Calculated longitudinal speed of sound and maximum zone-centre phonon frequency without LO shift for 9 crystals of space group R3m that contain carbon are tabulated here. Method: PET-OMAD-S, program: UPET.

```
crystal  longitudinal speed of sound (km/s)  max. phonon at Γ, no LO shift (cm⁻¹)
In2CS                                  4.51                                 523.6
Ta3C2                                  4.91                                 687.3
HfTaC2                                 4.98                                 719.6
TaSiC2                                 6.38                                 752.8
TiWCN                                  6.89                                 717.8
NbSiC2                                 7.78                                 719.9
Si7PbC8                                9.09                                 892.2
Si7SnC8                               10.18                                 895.7
Si7GeC8                               10.99                                 889.4
```

The maximum zone-centre phonon frequency without LO shift is highest for Si7SnC8 and lowest for In2CS, at 895.7 cm⁻¹ and 523.6 cm⁻¹. As a rule, though not without exceptions, a crystal with a higher maximum zone-centre phonon frequency without LO shift also has a higher longitudinal speed of sound. The comparison between HfTaC2 and TiWCN breaks the pattern. The maximum zone-centre phonon frequency without LO shift is 719.6 cm⁻¹ for HfTaC2 and 717.8 cm⁻¹ for TiWCN, but the longitudinal speed of sound of HfTaC2, 4.98 km/s, is lower than the 6.89 km/s found for TiWCN. Of the entries, 5 contain silicon. Their maximum zone-centre phonon frequency without LO shift averages 830.0 cm⁻¹, that of the others 662.1 cm⁻¹. Going down the group in Si7GeC8 889.4 cm⁻¹, Si7SnC8 895.7 cm⁻¹, Si7PbC8 892.2 cm⁻¹, the maximum zone-centre phonon frequency without LO shift does not move in one direction throughout. HfTaC2 (maximum zone-centre phonon frequency without LO shift 719.6 cm⁻¹, longitudinal speed of sound 4.98 km/s) and NbSiC2 (maximum zone-centre phonon frequency without LO shift 719.9 cm⁻¹, longitudinal speed of sound 7.78 km/s) match in maximum zone-centre phonon frequency without LO shift but not in longitudinal speed of sound.